Here are the band gaps I calculated for 14 crystals that contain aluminium, using PBE0@PBE as implemented in GPAW 26.7.0. I should add that the structures used here had already been relaxed with r2SCAN. The mean atomic mass in the table is not a result of the calculations but follows directly from the formula.

<table>
<tr><th>crystal</th><th>structure</th><th>mean atomic mass (u)</th><th>band gap (eV)</th></tr>
<tr><td>Al2Se3</td><td>R3</td><td>58.18</td><td>2.69</td></tr>
<tr><td>Al3SbAsP</td><td>P3m1</td><td>51.43</td><td>1.77</td></tr>
<tr><td>TaNbAl2O8</td><td>P2</td><td>37.98</td><td>6.00</td></tr>
<tr><td>Sr2NbAlO6</td><td>P4/mmm</td><td>39.11</td><td>3.19</td></tr>
<tr><td>AlIn2As3</td><td>P3m1</td><td>80.23</td><td>1.50</td></tr>
<tr><td>Al3SbAs2</td><td>I-4m2</td><td>58.76</td><td>2.38</td></tr>
<tr><td>KAlSnO4</td><td>P31c</td><td>35.54</td><td>5.25</td></tr>
<tr><td>AlGaS3</td><td>Cc</td><td>38.58</td><td>4.08</td></tr>
<tr><td>AlGaInN3</td><td>P2_1</td><td>42.26</td><td>3.50</td></tr>
<tr><td>CdAl2O4</td><td>spinel</td><td>32.91</td><td>5.13</td></tr>
<tr><td>AlIn5As4P2</td><td>Pmm2</td><td>80.23</td><td>1.58</td></tr>
<tr><td>AlIn2BN4</td><td>Pm</td><td>40.43</td><td>2.41</td></tr>
<tr><td>Al2SbAs</td><td>R3m</td><td>62.66</td><td>1.75</td></tr>
<tr><td>AlNO4</td><td>P3_121</td><td>17.50</td><td>8.63</td></tr>
</table>

- No crystal in the table has a band gap above that of AlNO4, which is 8.63 eV, or below that of AlIn2As3, which is 1.50 eV.
- The band gap tends to move opposite to the mean atomic mass, in the sense that crystals whose mean atomic mass is higher mostly have a smaller band gap.
- TaNbAl2O8 and CdAl2O4 go against the trend. With a mean atomic mass of 37.98 u, TaNbAl2O8 lies above CdAl2O4 at 32.91 u, while its band gap is larger, at 6.00 eV against 5.13 eV.